### Crystals of space group C2/m that contain sulfur: density, volume per atom and effective electron mass

The table covers 6 crystals of space group C2/m that contain sulfur. Their density, volume per atom and effective electron mass were not measured but calculated, using PBEsol as implemented in CP2K 2026.2.

| crystal | density (g/cm³) | volume per atom (Å³) | electron mass (mₑ) |
|---|---|---|---|
| TaSN | 6.78 | 18.542 | 0.932 |
| Pb2SO5 | 6.77 | 16.132 | 0.541 |
| Sr2SO5 | 3.83 | 15.555 | 0.480 |
| BaW2S6 | 5.18 | 24.832 | 0.539 |
| Sn2SO5 | 4.77 | 15.214 | 0.565 |
| LiCrS2 | 3.36 | 15.198 | 0.660 |

- Of all entries, TaSN had the highest density, at 6.78 g/cm³, and LiCrS2 the lowest, at 3.36 g/cm³.
- Where the volume per atom was larger, the density was mostly higher too.
- Not every pair followed it. Sr2SO5 had a larger volume per atom than Sn2SO5 (15.555 Å³ against 15.214 Å³), but a density of 3.83 g/cm³, which was lower than the 4.77 g/cm³ of Sn2SO5.
- All densities in this data set follow from the mean atomic mass in u divided by the volume per atom in Å³, times 1.6605 to convert to g/cm³.